Calculated volume per atom, minimum direct gap, density and formation energy for crystals that contain cadmium

Using VASP 6.6.1 with PBEsol, we computed the volume per atom, minimum direct gap, density and formation energy of 6 crystals that contain cadmium. The table gives the values.

\begin{tabular}{lrrrr}
\hline
crystal & volume per atom (Å³) & minimum direct gap (eV) & density (g/cm³) & formation energy (eV/atom) \\
\hline
CaZnCdO3 (P3m1) & 15.1 & 0.6 & 4.87 & -1.737 \\
Mg2Cd4Te3S3 (P3m1) & 28.6 & 0.3 & 4.72 & -0.672 \\
Cd5SeS4 (Cm) & 25.5 & 0.8 & 5.02 & -0.605 \\
ZnCd4Se5 (I-4m2) & 27.0 & 0.6 & 5.60 & -0.571 \\
CdPbS2 (Cm) & 22.6 & 1.4 & 7.06 & -0.532 \\
Nb2ZnCdSe7 (C2) & 26.5 & 0.4 & 5.21 & -0.413 \\
\hline
\end{tabular}

Of the crystals in the table, CdPbS2 had the largest minimum direct gap (1.4 eV) and Mg2Cd4Te3S3 the smallest minimum direct gap (0.3 eV). There was a general trend in the table for the volume per atom to be smaller when the minimum direct gap was larger. Comparing Cd5SeS4 with CaZnCdO3 gave an exception. Cd5SeS4 had a larger minimum direct gap, 0.8 eV against 0.6 eV, and still a volume per atom that was larger, 25.5 Å³ against 15.1 Å³.